Table of crystals that contain zirconium: formation energy and mean nearest-neighbour distance

The table lists the formation energy and mean nearest-neighbour distance of 12 crystals that contain zirconium. All values were calculated with AM05 in SIESTA.

```
crystal           formation energy (eV/atom)  mean nearest-neighbour distance (Å)
ZrTi2V2N5 (Immm)                      −1.702                                 2.08
ZrHf3N4 (Pmmm)                        −2.044                                 2.24
ZrV9 (P-6m2)                           0.357                                 2.65
ZrHf5N6 (C2/m)                        −2.046                                 2.24
ZrTiH2 (Pmmm)                         −0.450                                 1.91
Zr4V4ReW3 (C2/m)                      −0.152                                 2.76
ZrHfTi2N4 (P2/m)                      −2.050                                 2.16
ZrTi5N6 (C2/m)                        −2.035                                 2.11
ZrNbN2 (C2/m)                         −1.734                                 2.22
ZrHf4N5 (R-3m)                        −2.048                                 2.24
ZrTiNbN3 (P3m1)                       −1.789                                 2.17
BaSrZr2O6 (Amm2)                      −3.405                                 2.21
```

Of all entries, the formation energy of ZrV9 is highest (0.357 eV/atom). That of BaSrZr2O6 is lowest (−3.405 eV/atom). The formation energy and the mean nearest-neighbour distance are not related in any clear way here. If only the 3 crystals that contain vanadium are taken, the mean formation energy is −0.499 eV/atom. For the others, the mean is −1.956 eV/atom.